### Computed effective electron mass, formation energy and minimum direct gap of crystals of four elements

Calculations with r2SCAN in GPAW 26.7.0 provided the effective electron mass, formation energy and minimum direct gap of the 11 crystals of four elements collected in the following table.

\begin{tabular}{lrrr}
\hline
crystal & electron mass (mₑ) & formation energy (eV/atom) & minimum direct gap (eV) \\
\hline
MgZnGe2O6 (C2/c) & 0.33 & -2.03 & 3.365 \\
ZrAl2PbO6 (I-42m) & 0.97 & -2.78 & 3.098 \\
NaLaSn2O6 (P4/mmm) & 0.25 & -2.33 & 3.079 \\
BaMgTe2O7 (Ama2) & 1.02 & -2.01 & 2.735 \\
Mg6Te4SeS (P3) & 0.23 & -1.21 & 2.652 \\
ScGe3H3O6 (R3m) & 0.87 & -1.43 & 2.581 \\
Li2CdSnS4 (I-42m) & 0.27 & -1.03 & 2.380 \\
ScGaInN3 (P3m1) & 0.41 & -0.73 & 2.234 \\
ZrAlAgTe4 (I-4) & 0.63 & -0.54 & 1.521 \\
AlInCu2O4 (C2/m) & 0.54 & -1.72 & 1.488 \\
Zn2CdHgS4 (Cm) & 0.15 & -0.73 & 1.316 \\
\hline
\end{tabular}

The highest formation energy in the table belongs to ZrAlAgTe4, with −0.54 eV/atom. The lowest formation energy is that of ZrAl2PbO6, with −2.78 eV/atom. A larger minimum direct gap is, for the most part, accompanied by a lower formation energy. One deviation concerns Li2CdSnS4 and AlInCu2O4. The minimum direct gap is larger for Li2CdSnS4, at 2.380 eV against 1.488 eV, but the formation energy of Li2CdSnS4, −1.03 eV/atom, is higher than that of AlInCu2O4, −1.72 eV/atom. Among the crystals in the table, 6 contain oxygen. Their mean formation energy is −2.05 eV/atom, compared with −0.85 eV/atom for the remainder.